The 11 crystals of space group Pm that contain selenium below are listed with their shear modulus and lattice parameter a, computed by Stillinger-Weber in LAMMPS.

```
crystal,shear modulus (GPa),a (Å)
ZnCd3Se3S,33.3,5.89
Zn2TeSe,31.6,7.26
Zn3Cd3Te2Se2S2,31.2,5.95
ZnCd2HgSe4,27.5,6.89
Zn2CdHgSe4,26.2,7.18
Zn3Cd3Te4Se2,24.7,7.50
ZnHg3Se2S2,23.5,7.20
Zn2CdHgTe2Se2,23.4,7.46
Zn3Hg2TeSe2S2,23.4,7.11
Cd3HgTe2Se2,22.3,7.27
ZnHg3Te2Se2,17.1,7.54
```

Crystals with a higher shear modulus tend to have a smaller lattice parameter a. An exception is Zn2TeSe: its shear modulus is higher than that of Zn3Hg2TeSe2S2 (31.6 GPa against 23.4 GPa), yet its lattice parameter a is larger (7.26 Å against 7.11 Å). Zn3Cd3Te4Se2 and Cd3HgTe2Se2 also depart from the tendency. Zn3Cd3Te4Se2 has the higher shear modulus (24.7 GPa against 22.3 GPa), but its lattice parameter a, 7.50 Å, is larger than that of Cd3HgTe2Se2, 7.27 Å. The lattice parameter a is largest for ZnHg3Te2Se2 and smallest for ZnCd3Se3S, at 7.54 Å and 5.89 Å respectively.